Below are surface energy, electron affinity and mean nearest-neighbour distance of 7 films with (100) faces, all computed with PBE in CP2K.

```
crystal          crystal structure    film  surface energy (J/m²)  electron affinity (eV)  mean nearest-neighbour distance (Å)
GeO2(100)                   rutile   6.6 Å                    0.8                   6.382                               1.8746
ScTaO4(100)                   Cmmm  13.4 Å                    1.6                   5.671                               1.9185
TiO2(100)                     Pbcn   9.0 Å                    1.1                   5.410                               1.8424
PdIrSi2(100)                Pmn2_1   7.0 Å                    1.8                   4.687                               2.3649
YTaO4(100)                   I-4m2   6.0 Å                    0.8                   3.738                               1.9710
Cd2HgTe2Se(100)              I-4m2   4.6 Å                    0.1                   3.732                               2.7172
HfO2(100)                 P4_2/nmc  12.6 Å                    1.5                   1.860                               2.0407
```

By and large, the crystals with the larger mean nearest-neighbour distance are those with the smaller electron affinity. GeO2(100) and TiO2(100) break the pattern. The mean nearest-neighbour distance of GeO2(100) is larger (1.8746 Å against 1.8424 Å), but its electron affinity is larger (6.382 eV against 5.410 eV).